## Nitrogen interstitials in crystals that contain nitrogen and their calculated density of states near the Fermi level and maximum shift of a host atom

This table reports calculated density of states near the Fermi level and maximum shift of a host atom for 11 nitrogen interstitials in crystals that contain nitrogen. The calculations used r2SCAN in the unnamed code.

| crystal | crystal structure | defect | DOS within 0.4 eV of the Fermi level (states/eV per atom) | max. shift of a host atom (Å) |
|---|---|---|---|---|
| Ti2N | P4_2/mnm | N interstitial, cell of 25 atoms | 0.435 | 0.073 |
| Hf2AlN | P6_3/mmc | N interstitial, cell of 33 atoms | 0.339 | 0.123 |
| Sc3GeN2 | P6_3/mmc | N interstitial, cell of 37 atoms | 0.208 | 0.183 |
| Zr2Hf3N5 | R-3m | N interstitial, cell of 31 atoms | 0.251 | 0.326 |
| ZrN | rock salt | N interstitial, cell of 33 atoms | 0.302 | 0.328 |
| MgHf2IN3 | P4/mmm | N interstitial, cell of 29 atoms | 0.122 | 0.457 |
| CrMoCN | P-6m2 | N interstitial, cell of 33 atoms | 0.446 | 0.502 |
| RuWN2 | P3m1 | N interstitial, cell of 33 atoms | 0.415 | 0.528 |
| NbVN2 | Pmm2 | N interstitial, cell of 33 atoms | 0.170 | 0.634 |
| TaWN2 | P-6m2 | N interstitial, cell of 37 atoms | 0.336 | 0.684 |
| WMo7N8 | Pmm2 | N interstitial, cell of 33 atoms | 0.359 | 0.813 |

- The density of states near the Fermi level of the N interstitial in CrMoCN, 0.446 states/eV per atom, is the highest density of states near the Fermi level in the set. At the other end lies the N interstitial in MgHf2IN3, with 0.122 states/eV per atom.
- No clear relation between density of states near the Fermi level and maximum shift of a host atom is apparent in this table.
- Although the density of states near the Fermi level of the N interstitial in Hf2AlN (0.339 states/eV per atom) is close to that of the N interstitial in TaWN2 (0.336 states/eV per atom), the maximum shift of a host atom is 0.123 Å for the N interstitial in Hf2AlN and 0.684 Å for the N interstitial in TaWN2.
- A mean density of states near the Fermi level of 0.237 states/eV per atom is found for the 3 crystals that contain hafnium, against 0.334 states/eV per atom for the rest.